Calculations with LDA in SIESTA 5.4.2 gave the minimum direct gap and ionisation energy of 11 films that contain nitrogen shown in the table. Crystal structures were relaxed with r2SCAN before these calculations.

```
crystal         crystal structure    film  minimum direct gap (eV)  ionisation energy (eV)
BN(110)               zinc blende   3.8 Å                      0.5                     6.5
Al2GaInN4(100)                I-4   6.8 Å                      0.5                     5.1
AlGaPN(11-20)                P3m1   8.7 Å                      0.7                     5.1
Ge3N4(0001)                P6_3/m   7.7 Å                      0.8                     6.0
AlGa4InN6(010)                 Cm   4.9 Å                      1.2                     5.9
AlN(110)                rock salt  21.5 Å                      1.4                     4.8
GaN(110)              zinc blende   8.0 Å                      1.7                     5.9
Ge2N2O(110)                Cmc2_1  14.8 Å                      2.3                     6.7
ScAlN2(010)                Pna2_1   3.4 Å                      2.3                     4.5
Al2PN(11-20)                 P3m1   3.5 Å                      2.7                     5.8
CaCd2C3N6(010)               C2/m  10.7 Å                      2.8                     5.6
```

Ionisation energy: maximum 6.7 eV for Ge2N2O(110), minimum 4.5 eV for ScAlN2(010). The values of minimum direct gap give no clear indication of ionisation energy here.